### Maximum atomic spin moment and maximum gap near the Fermi level of silicon vacancies

The table below lists maximum atomic spin moment and maximum gap near the Fermi level for 11 silicon vacancies. These are calculated values, obtained with HSE06@PBE using GPAW 26.7.0. The atomic positions and cell shapes were taken from a prior PBEsol relaxation.

| crystal | crystal structure | defect | max. spin moment of an atom (μB) | max. gap near the Fermi level (eV) |
|---|---|---|---|---|
| Si2CN4 | Aea2 | Si vacancy, cell of 27 atoms | 0.301 | 4.0 |
| Al2SiO5 | P-1 | Si vacancy (site 1 of 2), cell of 31 atoms | 0.524 | 3.8 |
| SiO2 | P3_221 | Si vacancy, cell of 26 atoms | 0.609 | 3.7 |
| Si3GeO8 | C2 | Si vacancy (site 2 of 2), cell of 23 atoms | 0.588 | 2.7 |
| SiGeN2O | P2_1 | Si vacancy, cell of 29 atoms | 0.420 | 2.7 |
| Si2GeO6 | C2 | Si vacancy, cell of 35 atoms | 0.607 | 2.6 |
| HfSi2GeO8 | I-4 | Si vacancy (site 1 of 2), cell of 23 atoms | 0.421 | 2.6 |
| HfSiO4 | F-43m | Si vacancy, cell of 23 atoms | 0.701 | 2.5 |
| Y2Si2O7 | C2/m | Si vacancy, cell of 32 atoms | 0.595 | 2.4 |
| LaNbSi2O8 | I-4m2 | Si vacancy (site 1 of 2), cell of 35 atoms | 0.345 | 2.3 |
| MgSiN2 | I-42d | Si vacancy, cell of 31 atoms | 0.278 | 1.8 |

The maximum gap near the Fermi level does not say much about the maximum atomic spin moment here. The two do not follow any clear pattern. At the top end of the maximum gap near the Fermi level column sits the Si vacancy in Si2CN4 with 4.0 eV. At the bottom end sits the Si vacancy in MgSiN2 with 1.8 eV.